# Maximum zone-centre phonon frequency without LO shift and mean nearest-neighbour distance: crystals that contain cadmium

Below are 14 crystals that contain cadmium, each with its maximum zone-centre phonon frequency without LO shift and mean nearest-neighbour distance as calculated with LDA in SIESTA 5.4.2.

```
crystal                max. phonon at Γ, no LO shift (cm⁻¹)  mean nearest-neighbour distance (Å)
CdTe (rock salt)                                      95.37                               2.9837
CdBi2 (I4/mmm)                                       107.85                               3.2304
KCdSb (P4/nmm)                                       155.97                               3.1029
CdAgSb (half-Heusler)                                156.52                               2.8008
CdPbTeS (R3m)                                        189.37                               2.8548
ZnCdSe2 (R3m)                                        231.22                               2.4876
CdPbS2 (R-3m)                                        260.46                               2.7550
CdHgSeS (P3m1)                                       272.94                               2.5470
CdCu3S4 (P3m1)                                       355.36                               2.2408
CaCd3O4 (Pm-3m)                                      419.05                               2.3316
ZnCdO2 (P-4m2)                                       525.25                               2.0111
CdPbO3 (R-3)                                         544.49                               2.1705
Zn3CdO4 (P3m1)                                       596.79                               1.9684
CdCuO2 (P-4m2)                                       603.18                               2.0020
```

Crystals with a larger mean nearest-neighbour distance mostly have a lower maximum zone-centre phonon frequency without LO shift. CdBi2 and CdTe go against this. CdBi2 has the larger mean nearest-neighbour distance, 3.2304 Å to 2.9837 Å, while its maximum zone-centre phonon frequency without LO shift of 107.85 cm⁻¹ is higher than the 95.37 cm⁻¹ of CdTe. The mean nearest-neighbour distance ranges from 1.9684 Å for Zn3CdO4 up to 3.2304 Å for CdBi2.